Computed band gap, density and formation energy for crystals that contain hydrogen

This table contains band gap, density and formation energy of 8 crystals that contain hydrogen, computed at the LDA level with VASP 6.6.1. Band gaps calculated with LDA are usually smaller than measured ones.

```
crystal	structure	band gap (eV)	density (g/cm³)	formation energy (eV/atom)
CsHF2	I4/mcm	6.4	4.3	-2.52
InHO2	Pmn2_1	2.1	6.4	-1.76
BaHfH6	C2/m	0.0	7.3	-0.44
ThPd2H2	P6/mmm	0.0	11.4	-0.64
SrNiSnH	P4/nmm	0.0	6.1	-0.52
FeHO2	Pmn2_1	0.0	5.6	-1.55
HfPbH6	C2/m	0.0	9.9	-0.07
CsPbHBr2	P4/mmm	0.0	5.4	-1.02
```

The density is highest for ThPd2H2 and lowest for CsHF2, with values of 11.4 g/cm³ and 4.3 g/cm³ respectively. In general, the density is higher where the formation energy is higher. An exception is seen for BaHfH6 and ThPd2H2: BaHfH6 has the higher formation energy of the two (-0.44 eV/atom against -0.64 eV/atom), yet its density is lower (7.3 g/cm³ against 11.4 g/cm³). A second departure is seen between CsPbHBr2 and InHO2. The formation energy is higher for CsPbHBr2 (-1.02 eV/atom) than for InHO2 (-1.76 eV/atom), whereas the density is lower for CsPbHBr2 (5.4 g/cm³) than for InHO2 (6.4 g/cm³).